A comparison of density and volume per atom in crystals of space group Cm

For this report, 10 crystals of space group Cm were studied. Their density and volume per atom, as calculated with LDA in VASP 6.6.1, are shown in the table. Unlike the other columns, the mean atomic mass was not calculated in the runs but simply worked out from the formula.

| crystal | density (g/cm³) | mean atomic mass (u) | volume per atom (Å³) |
|---|---|---|---|
| In2SbAs | 5.8 | 107 | 30.3 |
| GaInP2 | 4.6 | 62 | 22.0 |
| CsMgBiO3 | 5.4 | 69 | 21.4 |
| Si7C | 2.6 | 26 | 16.9 |
| Ta3Au2AsO13 | 7.9 | 64 | 13.4 |
| BaTiO3 | 6.2 | 47 | 12.4 |
| Al3InN4 | 4.6 | 31 | 11.4 |
| ScAl3N4 | 3.4 | 23 | 11.1 |
| NaLaMnMoO6 | 6.3 | 41 | 10.8 |
| BN | 2.4 | 12 | 8.6 |

The largest volume per atom is found for In2SbAs and the smallest for BN, with values of 30.3 Å³ and 8.6 Å³. When the crystals are compared, those with a higher mean atomic mass usually also show a larger volume per atom, though there may be exceptions. An exception is BaTiO3: its mean atomic mass is higher than that of Si7C (47 u against 26 u), yet its volume per atom is smaller (12.4 Å³ against 16.9 Å³). A mean volume per atom of 10.4 Å³ is found for the 3 crystals that contain nitrogen, while the other crystals have a mean of 18.2 Å³.